Computed electronic permittivity, static permittivity and density of selected crystals that contain chlorine

The electronic permittivity, static permittivity and density of 12 crystals that contain chlorine were calculated with PBE, using Quantum ESPRESSO 7.5, and are collected in the table.

```
crystal       structure  electronic relative permittivity  static relative permittivity  density (g/cm³)
TlCl        zinc blende                               2.9                           6.8              4.3
K3BrCl2            Immm                               2.4                           5.7              2.2
RbSrCl3            Cmcm                               2.5                           7.1              2.8
Cs3BrCl2          P-6m2                               2.4                           6.4              3.3
PbBrCl           P4/nmm                               5.0                          43.0              5.6
PbCl2            rutile                               4.0                          20.2              4.5
KClO3               R3m                               2.3                           5.8              2.3
AlCl3              P321                               3.7                          19.6              2.5
Cs2ScAgCl6        Fm-3m                               3.4                          11.8              3.5
CsRbPtCl6         F-43m                               3.0                           6.8              3.7
Rb3BrCl2          P-6m2                               2.4                           5.8              2.9
LiCl        zinc blende                               2.4                           4.7              1.7
```

In most cases, the static permittivity is higher where the density is higher. The tendency does not hold for TlCl relative to AlCl3: with 4.3 g/cm³ against 2.5 g/cm³, TlCl has the higher density, but its static permittivity of 6.8 is lower than that of AlCl3, 19.6. PBE usually gives volumes slightly larger than measured, and hence densities slightly too low.